# A comparison of maximum zone-centre phonon frequency without LO shift, mean nearest-neighbour distance and elastic constant C33 across crystals of space group P6_3/mmc

Calculations with PET-OMat-S in UPET provide the maximum zone-centre phonon frequency without LO shift, mean nearest-neighbour distance and elastic constant C33 of the 17 crystals of space group P6_3/mmc shown in the table below. Of the quantities listed, only the mean atomic mass is independent of the calculations, since it is fixed by the formula.

```
crystal  max. phonon at Γ, no LO shift (cm⁻¹)  mean atomic mass (u)  mean nearest-neighbour distance (Å)  C33 (GPa)
Mn2Mo                                  352.01                    69                                 2.45        418
TaRuN2                                 650.89                    78                                 2.18        764
TaAl2C2                                624.31                    52                                 2.10        283
Al3Rh                                  370.33                    46                                 2.52        263
Na3Bi                                  176.24                    69                                 3.21         38
BaMoS3                                 355.09                    66                                 2.64        126
La2Pb                                  112.21                   162                                 3.37         87
AlInSe3                                341.35                    76                                 2.59        109
BaHfS3                                 355.40                    82                                 2.73         97
AlAuS2                                 483.45                    72                                 2.34        306
Nb2PbC                                 596.70                   101                                 2.43        193
TaV2C2                                 644.38                    61                                 2.07        390
Ta3C2                                  656.57                   113                                 2.18        413
NiPtGe                                 239.89                   109                                 2.54        209
Zr4AlN3                                512.65                    54                                 2.37        293
NiIrGe                                 252.32                   108                                 2.51        272
NiRuGe                                 264.96                    77                                 2.48        327
```

The maximum zone-centre phonon frequency without LO shift and the mean nearest-neighbour distance move in opposite directions in most cases, though not in every pair of crystals. BaHfS3 departs from this tendency. Its maximum zone-centre phonon frequency without LO shift is higher than that of NiIrGe (355.40 cm⁻¹ against 252.32 cm⁻¹), yet its mean nearest-neighbour distance is larger (2.73 Å against 2.51 Å). At the extremes of the table are Ta3C2, whose maximum zone-centre phonon frequency without LO shift of 656.57 cm⁻¹ is the highest maximum zone-centre phonon frequency without LO shift listed, and La2Pb, whose maximum zone-centre phonon frequency without LO shift of 112.21 cm⁻¹ is the lowest maximum zone-centre phonon frequency without LO shift.